This entry gives mean nearest-neighbour distance, formation energy, density and maximum atomic spin moment for 6 crystals of 5 elements. The values come from r2SCAN+D3(BJ)-ATM calculations in the unnamed code.

```
crystal	structure	mean nearest-neighbour distance (Å)	formation energy (eV/atom)	density (g/cm³)	max. spin moment of an atom (μB)
CdCu3SiSnO8	R3m	1.86	-1.40	6.158	0.678
CuH12C4I2N20	P4nc	1.25	0.01	2.276	0.679
CuH12C4N20Cl2	P4nc	1.23	-0.05	2.018	0.693
CuH12C4N20F2	P4nc	1.21	-0.13	2.091	0.708
CuH12C4Br2N20	P4nc	1.24	-0.03	2.240	0.688
LaDyRu6B3C	P-6m2	2.30	-0.37	10.105	4.791
```

Density and mean nearest-neighbour distance tend to rise together. Where the density is higher, the mean nearest-neighbour distance is mostly larger. Compare CuH12C4N20F2 with CuH12C4N20Cl2. CuH12C4N20F2 has the higher density (2.091 g/cm³ against 2.018 g/cm³), but its mean nearest-neighbour distance is smaller (1.21 Å against 1.23 Å). The mean nearest-neighbour distance of LaDyRu6B3C is 2.30 Å, the largest here. The mean nearest-neighbour distance of CuH12C4N20F2 is 1.21 Å, the smallest here.